# Results for volume per atom and formation energy of crystals that contain boron

The table below lists the volume per atom and formation energy of 13 crystals that contain boron. All values were calculated with PBE using VASP.

| crystal | structure | volume per atom (Å³) | formation energy (eV/atom) |
|---|---|---|---|
| LaCo3NiB | P6/mmm | 12.9 | -0.247 |
| TiB | Pnma | 10.7 | -0.838 |
| RbMg2BO3F2 | R32 | 17.9 | -2.813 |
| In2BSb2As | Pm | 27.6 | 0.195 |
| FeW3B8 | P3m1 | 8.9 | -0.306 |
| TbNiB4 | I4/mmm | 10.1 | -0.581 |
| Pr3CrB5C2 | Cmcm | 13.1 | -0.213 |
| FeWB8 | C2/m | 8.0 | -0.107 |
| Ta2Co21B6 | Fm-3m | 9.9 | -0.284 |
| Mg2Mn2B | Cmcm | 13.8 | 0.061 |
| CaCo6B4 | P6/mmm | 11.3 | -0.162 |
| MgFe2B2 | I4/mmm | 10.0 | -0.187 |
| Cr2PdB | I-4 | 11.1 | -0.046 |

For these crystals, knowledge of the volume per atom gives no clear indication of the formation energy. The mean formation energy is -0.980 eV/atom among the 3 crystals that contain magnesium and -0.259 eV/atom among the remaining ones. Among the crystals listed, In2BSb2As has the highest formation energy, at 0.195 eV/atom, whereas the lowest formation energy, -2.813 eV/atom, belongs to RbMg2BO3F2. It should be kept in mind that these calculations say nothing about whether all of the crystals can be made. Some of them exist only on paper.